### Surface energy, ionisation energy and band gap of films that contain potassium

For each of 15 films that contain potassium, surface energy, ionisation energy and band gap are given. These were obtained with PBEsol, run in Quantum ESPRESSO 7.5.

```
crystal         crystal structure    film  surface energy (J/m²)  ionisation energy (eV)  band gap (eV)
K4ZnAs2(11-20)               R-3m   8.5 Å                    0.3                    2.89          0.269
KCu3S2(100)                  C2/m  19.8 Å                    0.5                    3.44          0.292
KCdSb(100)                 P4/nmm   9.6 Å                    0.4                    3.21          0.416
KMgAs(11-20)               P6_3mc   8.9 Å                    0.3                    2.68          0.639
K2MnF4(001)                I4/mmm   6.6 Å                    0.2                    2.00          0.858
K2HgO2(100)                I4/mmm   7.8 Å                    0.4                    2.84          1.384
K4TeSe(11-20)                R-3m   8.3 Å                    0.2                    3.79          1.723
KSbO2(001)                   C2/c  11.5 Å                    0.3                    4.47          1.825
KH2N(100)                P4_2/ncm   5.0 Å                    0.1                    3.46          2.036
KHS(100)                   P2_1/m   8.4 Å                    0.2                    4.43          2.997
KTcO4(001)                 I4_1/a  12.6 Å                    0.1                    7.64          3.374
KLaTiO4(100)               P4/nmm   3.8 Å                    0.7                    5.36          3.674
RbKCl2(11-20)                R-3m  11.3 Å                    0.3                    5.71          4.334
RbK2Cl3(110)               I4/mmm   9.5 Å                    0.1                    6.14          4.899
KF(001)                 rock salt   5.3 Å                    0.2                    6.00          5.173
```

- A larger band gap mostly goes with a higher ionisation energy here.
- The trend is not followed by K2MnF4(001) and K4ZnAs2(11-20). The band gap of K2MnF4(001) is larger (0.858 eV, against 0.269 eV for K4ZnAs2(11-20)), while the ionisation energy of K2MnF4(001), at 2.00 eV, is lower than the 2.89 eV of K4ZnAs2(11-20).
- A further exception is found for K2HgO2(100) and KCu3S2(100): K2HgO2(100) has the larger band gap (1.384 eV against 0.292 eV), yet its ionisation energy is lower than that of KCu3S2(100) (2.84 eV against 3.44 eV).
- The largest band gap is found for KF(001) (5.173 eV), the smallest for K4ZnAs2(11-20) (0.269 eV).